**Crystals that contain arsenic compared by elastic constant C44, Young's modulus and elastic constant C11**

Here are 8 crystals that contain arsenic, each with its elastic constant C44, Young's modulus and elastic constant C11. None of these numbers is measured. They come from PET-MAD-S 1.6 calculations that I ran in UPET.

```
crystal      structure  C44 (GPa)  Young's modulus (GPa)  C11 (GPa)
Mg4As2O9         P-3c1         80                  242.7        323
Al3Ga3As2N4       P3m1         58                  152.7        192
AlGaSbAs           R3m         30                   85.3        109
Al4Sb2AsP         P3m1         29                   85.0        106
Al3In2SbAs4        R3m         27                   76.7        104
MgCd2AsP          P3m1         19                   46.9         97
Al4Bi3As         P-4m2         39                   73.4         92
CdSnAs2          I-42d         31                   57.8         72
```

Crystals with a higher elastic constant C11 mostly turn out to have a higher Young's modulus as well. The rule does not hold for MgCd2AsP compared with Al4Bi3As. Its elastic constant C11 is higher (97 GPa versus 92 GPa), but its Young's modulus is lower (46.9 GPa versus 73.4 GPa). The elastic constants C11 range from 72 GPa for CdSnAs2 up to 323 GPa for Mg4As2O9.